Crystals that contain tellurium and their calculated effective hole mass, density and band gap

The table below lists the effective hole mass, density and band gap of 6 crystals that contain tellurium, calculated with WC in Quantum ESPRESSO.

```
crystal             hole mass (mₑ)  density (g/cm³)  band gap (eV)
LiTaTe2 (P6_3/mmc)             0.9              8.3          0.554
NaLiZn3Te4 (P-43m)             0.2              5.0          1.249
SrTe (rock salt)               0.3              5.0          1.570
LiTeH (Pmc2_1)                 0.6              3.4          1.770
Na2Zn3Te4 (P-43m)              0.2              4.7          0.913
CdTe (zinc blende)             0.1              5.8          0.612
```

Crystals with a higher density tend to have a smaller band gap, although the relation is not strict. SrTe departs from this tendency: its density is higher than that of Na2Zn3Te4 (5.0 g/cm³ against 4.7 g/cm³), yet its band gap is larger (1.570 eV against 0.913 eV). The band gap ranges from 0.554 eV for LiTaTe2 to 1.770 eV for LiTeH.